## Point defects in crystals that contain tungsten: density of states near the Fermi level and distance to the site's neighbours

For 10 point defects in crystals that contain tungsten, the density of states near the Fermi level and distance to the site's neighbours were calculated with PBEsol in VASP and are given in the table.

| crystal | crystal structure | defect | DOS within 0.4 eV of the Fermi level (states/eV per atom) | mean distance to neighbours (Å) |
|---|---|---|---|---|
| WMoN2 | Pmc2_1 | 12.5% Ta | 0.41 | 2.176 |
| ZrWC2 | R-3m | Nb-doped, cell of 28 atoms | 0.32 | 2.258 |
| VWCN | R3m | 25% O | 0.52 | 2.277 |
| W2Mo3N5 | P-6m2 | 25% Hf | 0.48 | 2.284 |
| W2MoN3 | Amm2 | 16.7% P, +1% biaxial strain in the (001) plane | 0.51 | 2.312 |
| HfWN2 | Pmm2 | S-doped, cell of 32 atoms | 0.13 | 2.341 |
| WSi2 | I4/mmm | Cr-doped, −1.2% biaxial strain in the (001) plane, cell of 27 atoms | 0.15 | 2.557 |
| WMoSi4 | Cmme | 4.17% Ge | 0.13 | 2.638 |
| W5Si8Ge2 | I4mm | 10% Nb | 0.19 | 2.660 |
| Pt2WMo | Pmm2 | Pb-doped, cell of 32 atoms | 0.64 | 2.850 |

Crystals that contain silicon, 3 in number, have a mean density of states near the Fermi level of 0.16 states/eV per atom. For the others the mean is 0.43 states/eV per atom. No clear relation between the density of states near the Fermi level and the distance to the site's neighbours is seen in this table.